Here are 7 crystals of space group R3m. The columns show mean nearest-neighbour distances. These are calculated values. The method is PET-MAD-S 1.6+D3(BJ), and the program is UPET. The atomic mass values are not results of the calculations. They follow from the composition in the formula.

\begin{tabular}{lrr}
\hline
crystal & mean nearest-neighbour distance (Å) & mean atomic mass (u) \\
\hline
InGaZnO4 & 1.977 & 44.8 \\
BiSbTeS2 & 2.795 & 104.5 \\
SbAsTeSe2 & 2.776 & 96.4 \\
YSc2AlN4 & 2.211 & 32.7 \\
Bi2Sb2Se3S3 & 2.776 & 99.5 \\
BiSbTe2S & 2.920 & 123.6 \\
LuAgNF & 2.301 & 79.0 \\
\hline
\end{tabular}

Compare the mean nearest-neighbour distance with the mean atomic mass. Crystals with a larger mean nearest-neighbour distance mostly have a higher mean atomic mass too. This is a tendency, not a rule. An exception is YSc2AlN4 compared with InGaZnO4. Its mean nearest-neighbour distance is larger: 2.211 Å versus 1.977 Å. Its mean atomic mass is lower: 32.7 u versus 44.8 u. BiSbTe2S has the largest mean nearest-neighbour distance in the table, at 2.920 Å. InGaZnO4 has the smallest, at 1.977 Å. Calculations like these leave one question open. Can each crystal actually be made? They do not say, and some crystals here are only predicted.